### Table of change in volume per atom and distance to the site's neighbours for point defects in crystals that contain selenium

Each row of the table is one of 17 point defects in crystals that contain selenium. The columns give the change in volume per atom and distance to the site's neighbours. All entries were obtained with r2SCAN in the unnamed code.

```
crystal      crystal structure                      defect  change in volume (%)  mean distance to neighbours (Å)
Zn6Se5S                   P3m1   N-doped, cell of 48 atoms                −1.969                           1.9838
Bi2SeO2                 I4/mmm                      10% Ga                −0.604                           1.8955
Cu2ZnSnSe4               I-42m  Bi-doped, cell of 40 atoms                 4.349                           2.8238
HgSe               zinc blende  Au-doped, cell of 32 atoms                −1.118                           2.5697
Cu3PSe4                  I-42m  Ge-doped, cell of 32 atoms                 0.824                           2.3905
Mo3Se4                     R-3                    12.5% Te                 1.804                           2.7389
MgSe                 rock salt  Te-doped, cell of 54 atoms                 1.077                           2.8497
Cd5Se2S3                   R3m                      25% Sb                 1.582                           2.8258
Ti3Se4                  P6_3/m   I-doped, cell of 28 atoms                 1.366                           2.8394
Sn4TeSe2S5                  Cm  Bi-doped, cell of 24 atoms                 5.812                           2.8839
TiSe                 NiAs type   I-doped, cell of 36 atoms                 1.890                           2.8393
InAgSe2                   R-3m  Al-doped, cell of 28 atoms                −1.458                           2.6167
Pb3Se2S                   Immm  Li-doped, cell of 30 atoms                −2.597                           2.9852
CdHg2Se2S               Cmc2_1  Te-doped, cell of 36 atoms                 1.862                           2.7877
Mg3Pb4Se4S3                R3m                      25% Sn                −0.998                           2.9771
Ti5Se4                    I4/m   I-doped, cell of 27 atoms                 1.287                           2.7898
ThBiSe                  P4/nmm  Lu-doped, cell of 24 atoms                −0.897                           3.2052
```

Sorted by change in volume per atom, the table starts with Li-doped Pb3Se2S at −2.597 %. It ends with Bi-doped Sn4TeSe2S5 at 5.812 %. In this table, the change in volume per atom does not follow the distance to the site's neighbours in any clear way. Compare Bi-doped Sn4TeSe2S5 with I-doped TiSe. Their distances to the site's neighbours nearly match, 2.8839 Å against 2.8393 Å. Their changes in volume per atom, 5.812 % and 1.890 %, are clearly apart.